### Computed shear modulus, volume per atom and Poisson's ratio of selected crystals that contain nickel

10 crystals that contain nickel are listed below with their shear modulus, volume per atom and Poisson's ratio. All values were calculated with SevenNet-l3i5 in SevenNet 0.13.0.

| crystal | structure | shear modulus (GPa) | volume per atom (Å³) | Poisson's ratio |
|---|---|---|---|---|
| MnAlCoNi | P4mm | 50.20 | 11.658 | 0.370 |
| TaNbNi6 | Pmm2 | 56.65 | 12.358 | 0.374 |
| NiSnO3 | R3c | 67.91 | 11.408 | 0.315 |
| AlNi2 | I4/mmm | 57.62 | 11.540 | 0.368 |
| Al2CoNi | Cm | 63.64 | 12.160 | 0.339 |
| Fe2CoNi | P2/m | 74.06 | 11.300 | 0.351 |
| Fe3NiO4 | Pm-3m | 37.76 | 10.408 | 0.375 |
| Ni2Pt7Ir | Cm | 66.52 | 14.741 | 0.318 |
| Hf2NiRu | Heusler | 28.91 | 16.748 | 0.423 |
| GaNiAgPd | Cm | 21.15 | 14.897 | 0.423 |

Of all entries, Fe2CoNi shows the highest shear modulus (74.06 GPa) and GaNiAgPd the lowest shear modulus (21.15 GPa). In most cases, the Poisson's ratio is lower where the shear modulus is higher. Compare Fe2CoNi and Ni2Pt7Ir: shear modulus 74.06 GPa against 66.52 GPa, Poisson's ratio 0.351 against 0.318. Despite the higher shear modulus, Fe2CoNi has the higher Poisson's ratio.